Each of the 9 films that contain tellurium in this table comes with its ionisation energy and minimum direct gap, as calculated with PBE in GPAW 26.7.0.

```
crystal,crystal structure,film,ionisation energy (eV),minimum direct gap (eV)
MgZnTe2(11-20),P3m1,4.5 Å,5.81,2.8
Sb4Te5Se(010),Cm,6.3 Å,4.73,0.5
BeTe(10-10),wurtzite,13.8 Å,5.19,2.3
Zn2TeSe(11-20),R3m,8.4 Å,5.46,1.7
ZnCd2Te3(11-20),P3m1,4.6 Å,5.44,2.0
CsKTe3(110),Cmc2_1,20.8 Å,4.29,0.6
ZnCdHgTe3(010),Cm,9.2 Å,5.14,1.2
BaTe(110),rock salt,12.5 Å,3.86,1.3
NaAuTe(11-20),P6_3/mmc,4.7 Å,3.58,0.5
```

Look down the table and a trend appears: crystals whose ionisation energy is higher usually have a minimum direct gap that is larger. Compare Sb4Te5Se(010) with BaTe(110). Sb4Te5Se(010) has a higher ionisation energy, 4.73 eV against 3.86 eV, and still its minimum direct gap, at 0.5 eV, is smaller than that of BaTe(110), at 1.3 eV. Split the table in two. The 4 crystals that contain zinc average 1.9 eV in minimum direct gap, the others 1.0 eV.